## Table of density of states near the Fermi level and maximum atomic spin moment for crystals that contain palladium

Listed here are 8 crystals that contain palladium together with their density of states near the Fermi level and maximum atomic spin moment. All values were obtained from PBEsol calculations carried out in GPAW 26.7.0.

| crystal | structure | DOS within 0.2 eV of the Fermi level (states/eV per atom) | max. spin moment of an atom (μB) |
|---|---|---|---|
| CoPd | P3m1 | 0.92 | 1.96 |
| MnPdGe | P-62m | 0.30 | 3.26 |
| Fe2CoPdB2 | Cm | 0.85 | 2.15 |
| Fe2NiPd | P3m1 | 0.96 | 2.67 |
| Co3Pd | C2/m | 0.99 | 1.77 |
| Pd3Ru3Si2Ge | P-6 | 0.95 | 0.08 |
| FePd | P4/mmm | 0.63 | 2.85 |
| Co4PdPt3 | Pmmm | 1.12 | 1.85 |

Of the crystals listed, MnPdGe has the largest maximum atomic spin moment, at 3.26 μB, and Pd3Ru3Si2Ge has the smallest, at 0.08 μB. In most cases, a crystal with a higher density of states near the Fermi level than another has the smaller maximum atomic spin moment of the two. Against this tendency, the maximum atomic spin moment of Fe2NiPd is larger than that of CoPd, 2.67 μB as opposed to 1.96 μB, even though Fe2NiPd has the higher density of states near the Fermi level of the two (0.96 states/eV per atom as opposed to 0.92 states/eV per atom). Similarly, Co4PdPt3 has a higher density of states near the Fermi level than Pd3Ru3Si2Ge (1.12 states/eV per atom and 0.95 states/eV per atom, respectively), whereas its maximum atomic spin moment is larger, at 1.85 μB against 0.08 μB for Pd3Ru3Si2Ge. The maximum atomic spin moment of Fe2NiPd is 2.67 μB, that of Pd3Ru3Si2Ge is 0.08 μB, even though their density of states near the Fermi level is nearly identical (0.96 states/eV per atom and 0.95 states/eV per atom).